This table gives the mean nearest-neighbour distance and density for 13 crystals of space group R-3c. The values come from calculations with PET-OMat-S, done in UPET 0.3.1. The column with the mean atomic mass is not a computed result. It is derived from the formula.

```
crystal  mean nearest-neighbour distance (Å)  mean atomic mass (u)  density (g/cm³)
Pd3C                                  2.0694                  82.8             10.3
TaCuO3                                2.0101                  58.5              8.6
Zr3N2                                 2.2662                  60.3              6.9
NdAlO3                                2.0122                  43.8              6.7
LaFeO3                                2.1042                  48.6              6.4
KBiO3                                 2.2665                  59.2              6.3
TeSe3                                 2.8381                  91.1              6.0
LaScO3                                2.1589                  46.4              5.7
InBO3                                 1.5499                  34.7              5.3
GaBO3                                 1.5141                  25.7              4.8
FeBO3                                 1.5215                  22.9              4.1
Al5Co                                 2.7062                  32.3              3.7
AlBO3                                 1.4997                  17.2              3.5
```

Most crystals with a higher density also have a higher mean atomic mass. The rule is not strict. The tendency fails for TaCuO3 and TeSe3. Of the two, TaCuO3 has the higher density, with 8.6 g/cm³ against 6.0 g/cm³. But the mean atomic mass of TaCuO3 is lower: 58.5 u against 91.1 u. The lower density of TeSe3 comes from the room its atoms take up. The volume per atom is 25.2 Å³, against 11.3 Å³ for TaCuO3. The heavier atoms of TeSe3 do not offset this. The density of Pd3C is 10.3 g/cm³, the highest in the table. The density of AlBO3 is 3.5 g/cm³, the lowest. The density averages 4.4 g/cm³ over the 4 crystals that contain boron. Over the rest it averages 6.7 g/cm³.